Using LDA as implemented in Quantum ESPRESSO, we computed the effective electron mass and band gap of 6 crystals that contain titanium, and the table shows them side by side. These calculations start from structures that had already been relaxed with PBEsol.

```
crystal,structure,electron mass (mₑ),band gap (eV)
HfTiPb2O6,R3m,1.192,2.575
HfTiO4,I-4m2,0.754,2.228
SrTiO3,R3m,0.601,1.889
Hf2TiO6,P-3m1,1.789,1.816
MgTi2GeO6,R3,2.270,1.551
TiSiC2,P6_3mc,0.349,0.959
```

No clear link between band gap and effective electron mass emerges from these rows. At the top stands HfTiPb2O6, whose band gap of 2.575 eV is the largest in the table. At the other end lies TiSiC2, at 0.959 eV. Those that contain hafnium, 3 in all, reach a mean band gap of 2.206 eV, while the remaining crystals average 1.466 eV.